The following table contains calculated band gaps for 7 crystals that contain selenium. The calculations were done with TPSS in VASP. I took the geometries from a prior relaxation with r2SCAN. Unlike the other columns, the mean atomic mass was not calculated but obtained from the formula.

```
crystal      structure  mean atomic mass (u)  band gap (eV)
Mg8Se5S3           R3m                  42.8          2.921
Al5CuSe8         F-43m                  59.3          0.890
MgCd2HgSe4          Cm                  95.7          0.770
Cd2TeSe           P3m1                 107.8          0.413
ZnCd3Pb2Se6     P4/mmm                 107.6          0.000
TlCu2Se2        I4/mmm                  97.9          0.000
Zn2SnTe2Se       P-3m1                  97.3          0.000
```

Crystals with a larger band gap tend to have a lower mean atomic mass, although the trend is not without exceptions. This does not hold for Cd2TeSe and TlCu2Se2. Although the band gap of Cd2TeSe is larger (0.413 eV compared with 0.000 eV), its mean atomic mass of 107.8 u is higher than the 97.9 u of TlCu2Se2.